I calculated the formation energy, Young's modulus and Debye temperature of 7 crystals that contain chromium with HSE06, running the unnamed code, and set out the values in the table below.

```
crystal  structure  formation energy (eV/atom)  Young's modulus (GPa)  elastic Debye temperature (K)
VCrNi8        P4/m                      0.2093                    232                          473.0
CrNi4         I4/m                      0.4477                    243                          483.5
V2CrFe     Heusler                      0.2825                    362                          637.8
Cr2N         P-31m                      0.4103                    405                          744.3
CrMoP2       P-3m1                     -0.3805                    410                          705.8
CrMoP2       P-6m2                     -0.3774                    411                          706.5
TaCrN       P4/nmm                     -0.5470                    513                          604.1
```

A higher Young's modulus goes, in most cases, with a lower formation energy. I note an exception in Cr2N and VCrNi8. Although Cr2N has a higher Young's modulus (405 GPa) than VCrNi8 (232 GPa), its formation energy of 0.4103 eV/atom is higher than the 0.2093 eV/atom found for VCrNi8.

No crystal in the table exceeds TaCrN in Young's modulus (513 GPa), and none falls below VCrNi8 (232 GPa). Although the Young's modulus of Cr2N (405 GPa) is close to that of CrMoP2 (P-3m1) (410 GPa), their formation energies differ markedly, at 0.4103 eV/atom and -0.3805 eV/atom.